# Crystals of three elements: density and bulk modulus

Below are the density and bulk modulus of 16 crystals of three elements. The values are results of PET-OMat-S calculations carried out with UPET.

```json
[
  {"crystal": "Fe2Pd5Pt", "structure": "P4/mmm", "density (g/cm³)": 11.83, "bulk modulus (GPa)": 154},
  {"crystal": "FeNi2Pd", "structure": "P4/mmm", "density (g/cm³)": 9.44, "bulk modulus (GPa)": 168},
  {"crystal": "MnCo2Ni", "structure": "Pmma", "density (g/cm³)": 8.76, "bulk modulus (GPa)": 95},
  {"crystal": "Zn3Ag3Sn2", "structure": "Pmm2", "density (g/cm³)": 8.04, "bulk modulus (GPa)": 59},
  {"crystal": "In4CuPd", "structure": "P4/mmm", "density (g/cm³)": 7.84, "bulk modulus (GPa)": 62},
  {"crystal": "Al3Co2Ag", "structure": "P4/mmm", "density (g/cm³)": 6.40, "bulk modulus (GPa)": 129},
  {"crystal": "La3InC", "structure": "Pm-3m", "density (g/cm³)": 6.27, "bulk modulus (GPa)": 53},
  {"crystal": "MgCr4Ga", "structure": "P4/nmm", "density (g/cm³)": 6.17, "bulk modulus (GPa)": 90},
  {"crystal": "Zr2PC", "structure": "P-3m1", "density (g/cm³)": 5.98, "bulk modulus (GPa)": 161},
  {"crystal": "SiGe7Sn2", "structure": "Imm2", "density (g/cm³)": 4.96, "bulk modulus (GPa)": 52},
  {"crystal": "Ni4PdSi10", "structure": "Immm", "density (g/cm³)": 4.95, "bulk modulus (GPa)": 144},
  {"crystal": "MgCuO2", "structure": "Amm2", "density (g/cm³)": 4.46, "bulk modulus (GPa)": 123},
  {"crystal": "Li2ZnGe", "structure": "F-43m", "density (g/cm³)": 4.32, "bulk modulus (GPa)": 50},
  {"crystal": "Al4SbAs3", "structure": "P-43m", "density (g/cm³)": 3.75, "bulk modulus (GPa)": 62},
  {"crystal": "Mg3FeB8", "structure": "Cmmm", "density (g/cm³)": 3.34, "bulk modulus (GPa)": 162},
  {"crystal": "Al4P3N", "structure": "P-43m", "density (g/cm³)": 2.51, "bulk modulus (GPa)": 99}
]
```

The density ranges from 2.51 g/cm³ for Al4P3N to 11.83 g/cm³ for Fe2Pd5Pt. No clear relation between the density and the bulk modulus can be seen in this table. Averaged over the 4 crystals that contain palladium, the density is 8.52 g/cm³, compared with 5.41 g/cm³ for the remaining crystals. SiGe7Sn2 and Ni4PdSi10 have nearly the same density (4.96 g/cm³ and 4.95 g/cm³) but clearly different bulk moduli (52 GPa and 144 GPa).